**Computed substitution energy, change in volume per atom and distance to the site's neighbours for aluminium-doped crystals that contain selenium**

Here we look at 10 aluminium-doped crystals that contain selenium. For each one, the substitution energy, change in volume per atom and distance to the site's neighbours were computed with PBE, using GPAW, and the results are collected in the table.

\begin{tabular}{lrrrrr}
\hline
crystal & crystal structure & defect & substitution energy (eV) & change in volume (\%) & mean distance to neighbours (Å) \\
\hline
SnSe2 & I4\_1/amd & Al-doped, cell of 24 atoms & -0.349 & -2.9 & 2.610 \\
SnPb5Se6 & P2/m & Al-doped, cell of 24 atoms & 0.494 & -2.7 & 2.685 \\
ZnCd3Te2Se2 & P3m1 & Al-doped, cell of 32 atoms & 0.458 & -0.4 & 2.667 \\
Cd3SeS2 & P3m1 & Al-doped, cell of 36 atoms & 0.167 & -0.3 & 2.444 \\
Cu2HgSiSe4 & I-4 & Al-doped, cell of 32 atoms & -1.018 & 0.3 & 2.430 \\
ZnBeSe2 & I-42d & Al-doped, cell of 32 atoms & 1.471 & 0.7 & 2.510 \\
Zn6SeS5 & P3m1 & Al-doped, cell of 36 atoms & 0.946 & 1.5 & 2.317 \\
ZnCdSeS & R3m & Al-doped, cell of 28 atoms & 0.387 & 1.5 & 2.385 \\
Zn2SeS & P6\_3mc & Al-doped, cell of 32 atoms & 0.919 & 1.6 & 2.408 \\
ZnSe & zinc blende & Al-doped, cell of 32 atoms & 0.904 & 1.8 & 2.458 \\
\hline
\end{tabular}

In this table, distance to the site's neighbours and change in volume per atom tend to pull against each other, with a larger distance to the site's neighbours in most cases pairing with a smaller change in volume per atom. Not every pair follows this rule. Al-doped ZnSe has a larger distance to the site's neighbours than Al-doped Zn6SeS5 (2.458 Å against 2.317 Å), yet its change in volume per atom is larger: 1.8 % against 1.5 %. We can also point to Al-doped ZnBeSe2 and Al-doped Cd3SeS2 as an exception. The values of distance to the site's neighbours are 2.510 Å and 2.444 Å, so Al-doped ZnBeSe2 has the larger distance to the site's neighbours. Its change in volume per atom, though, is larger than that of Al-doped Cd3SeS2, with 0.7 % against -0.3 %.

All defects are taken as neutral. Their energies refer to atoms exchanged with the pure elements.